The table lists 6 crystals of space group P-3m1. For each, it gives the volume per atom, formation energy and density. All values were calculated with PBE in VASP 6.6.1.

```
crystal,volume per atom (Å³),formation energy (eV/atom),density (g/cm³)
In3CuAu2,21.94,-0.1565,10.1
CuAu2Pt3Sn6,21.57,-0.3495,11.3
Y3C2I,21.02,-0.7172,5.5
LaSc2N3,13.68,-1.5637,5.5
Al6Co2CuIr3,13.09,-0.7178,9.7
Zr3HfN4,12.02,-1.7187,8.8
```

The volume per atom tends to follow the formation energy. Crystals whose formation energy is higher mostly have a volume per atom that is larger. An exception is Al6Co2CuIr3 compared with LaSc2N3. Its formation energy is higher: -0.7178 eV/atom versus -1.5637 eV/atom. Its volume per atom is smaller: 13.09 Å³ versus 13.68 Å³.